Computed band gaps for a set of crystals that contain lithium

What follows is a table of band gaps for 10 crystals that contain lithium, computed with GPAW at the GLLB-SC level. The crystal structures used here had already been relaxed with PBE before these calculations were run. The mean atomic mass listed here follows from the formula and is therefore independent of the calculations.

| crystal | structure | band gap (eV) | mean atomic mass (u) |
|---|---|---|---|
| NaLiP2F12 | R-3m | 12.608 | 19.99 |
| Na2LiBr2Cl | P3m1 | 7.966 | 41.36 |
| LiInTeSe | I2_12_12_1 | 2.575 | 82.08 |
| Li2TaNbO6 | R-3 | 5.191 | 38.37 |
| NaLi2TiCuSe4 | P-42m | 2.811 | 51.57 |
| LiNbO2 | P6_3/mmc | 2.347 | 32.96 |
| LiCuO | I4/mmm | 2.778 | 28.83 |
| LiCuH2 | I-42d | 3.479 | 18.13 |
| LiBr | rock salt | 8.320 | 43.42 |
| Li7AuO4 | R-3m | 4.874 | 25.80 |

The band gap is largest for NaLiP2F12, with 12.608 eV, and smallest for LiNbO2, with 2.347 eV. No clear trend connects the mean atomic mass with the band gap here. Splitting the table into the 3 crystals that contain sodium and all others gives mean band gaps of 7.795 eV and 4.223 eV, respectively.